For 10 crystals that contain molybdenum, the minimum direct gaps were calculated with PBE using FLEUR. The results are collected in the following table. The atomic positions and cell parameters were fixed at the result of a preceding relaxation with PBEsol. The mean atomic mass listed in the table is not a result of the calculations but follows directly from the chemical formula.

| crystal | minimum direct gap (eV) | mean atomic mass (u) |
|---|---|---|
| Li2ZrMoO6 (R3) | 3.2 | 29.70 |
| KAlMo2O8 (P-3m1) | 4.0 | 32.16 |
| Li2HfMoO6 (R3) | 3.2 | 38.43 |
| Sr2CaMoO6 (Fm-3m) | 2.2 | 40.73 |
| Ba2CaMoO6 (Fm-3m) | 2.2 | 50.67 |
| In6MoO12 (R-3) | 2.3 | 51.41 |
| Ba2ZnMoO6 (Fm-3m) | 2.4 | 53.20 |
| CaMoPb2O6 (Fm-3m) | 1.8 | 64.64 |
| HfFe2MoSb2 (R3m) | 0.5 | 104.94 |
| MoSn2 (P6_222) | 0.4 | 111.12 |

At the two ends of the range in minimum direct gap are MoSn2, with 0.4 eV, and KAlMo2O8, with 4.0 eV. There is a general tendency for the mean atomic mass to be lower in crystals with a larger minimum direct gap. One departure from the trend concerns Ba2ZnMoO6 and Sr2CaMoO6. With a minimum direct gap of 2.4 eV, Ba2ZnMoO6 lies above Sr2CaMoO6 at 2.2 eV, but its mean atomic mass, 53.20 u, is higher than that of Sr2CaMoO6, 40.73 u.

These results do not demonstrate that all of the crystals can be made, and some exist only as hypothetical structures.